# Crystals of three elements: computed band gap, mean nearest-neighbour distance and density

For 9 crystals of three elements, the band gap, mean nearest-neighbour distance and density were obtained from AM05 calculations carried out in SIESTA 5.4.2, and the results are compiled below. Unlike the other quantities, the mean atomic mass is fixed by the chemical formula and requires no calculation.

| crystal | structure | band gap (eV) | mean atomic mass (u) | mean nearest-neighbour distance (Å) | density (g/cm³) |
|---|---|---|---|---|---|
| Si3CO8 | P3m1 | 4.716 | 18.69 | 1.510 | 2.0 |
| Sc3GaO6 | R3 | 4.272 | 30.06 | 2.014 | 4.5 |
| ScTaO4 | Cmmm | 2.486 | 48.32 | 1.994 | 6.8 |
| Sc3InN | Pm-3m | 0.000 | 52.74 | 2.400 | 5.0 |
| Ti2WN3 | Immm | 0.000 | 53.60 | 2.100 | 9.4 |
| Cu3SbSe4 | I-42m | 0.000 | 78.54 | 2.425 | 5.7 |
| MgHg2O3 | Cmc2_1 | 0.000 | 78.91 | 2.054 | 8.7 |
| CuAg2Sn | I-4m2 | 0.000 | 99.50 | 2.847 | 9.8 |
| AgHgS | Cmcm | 0.000 | 113.51 | 2.484 | 7.6 |

- The densities range from 2.0 g/cm³ for Si3CO8 to 9.8 g/cm³ for CuAg2Sn.
- A higher density is generally accompanied by a higher mean atomic mass, although the trend is not strict.
- One counterexample is found in Ti2WN3, whose density is higher than that of AgHgS (9.4 g/cm³ against 7.6 g/cm³) while its mean atomic mass is lower (53.60 u against 113.51 u).
- Although the atoms of AgHgS are heavier than those of Ti2WN3, a lower density is obtained for AgHgS, because they take up more room (24.670 Å³ against 9.514 Å³ per atom).